Carbon-doped crystals and their maximum gap near the Fermi level and substitution energy

The table below lists 10 carbon-doped crystals with their maximum gap near the Fermi level and substitution energy. All values were calculated with PBE in VASP.

<table>
<tr><th>crystal</th><th>crystal structure</th><th>defect</th><th>max. gap near the Fermi level (eV)</th><th>substitution energy (eV)</th></tr>
<tr><td>Al3Ga2InAs6</td><td>Cm</td><td>C-doped, cell of 24 atoms</td><td>0.448</td><td>2.8</td></tr>
<tr><td>Li4Zn4As3P</td><td>P-43m</td><td>C-doped, cell of 48 atoms</td><td>0.690</td><td>3.3</td></tr>
<tr><td>Ga2AsP</td><td>C2</td><td>C-doped, cell of 36 atoms</td><td>0.739</td><td>2.7</td></tr>
<tr><td>Ga5InN6</td><td>R3</td><td>C-doped, cell of 24 atoms</td><td>1.167</td><td>3.0</td></tr>
<tr><td>Al4AsP3</td><td>P-4m2</td><td>C-doped, +1.5% biaxial strain in the (001) plane, cell of 32 atoms</td><td>1.203</td><td>2.8</td></tr>
<tr><td>Ge3N4</td><td>Fd-3m</td><td>C-doped, cell of 28 atoms</td><td>1.206</td><td>2.9</td></tr>
<tr><td>Sc4In3N7</td><td>C2/m</td><td>C-doped, cell of 28 atoms</td><td>1.230</td><td>3.4</td></tr>
<tr><td>B6P</td><td>R-3m</td><td>C-doped, cell of 28 atoms</td><td>2.301</td><td>2.9</td></tr>
<tr><td>Al5GaN6</td><td>P31m</td><td>C-doped, cell of 36 atoms</td><td>2.873</td><td>4.5</td></tr>
<tr><td>SiO2</td><td>R32</td><td>C-doped, cell of 27 atoms</td><td>5.436</td><td>6.1</td></tr>
</table>

On the whole, a larger maximum gap near the Fermi level goes with a higher substitution energy in this table. Expect some exceptions. The tendency does not hold for C-doped Al4AsP3 and C-doped Li4Zn4As3P. The maximum gap near the Fermi level of C-doped Al4AsP3 is 1.203 eV and that of C-doped Li4Zn4As3P is 0.690 eV, but the substitution energy of C-doped Al4AsP3 (2.8 eV) is lower than that of C-doped Li4Zn4As3P (3.3 eV).

The defects are neutral, and their energies are for atoms exchanged with the pure elements.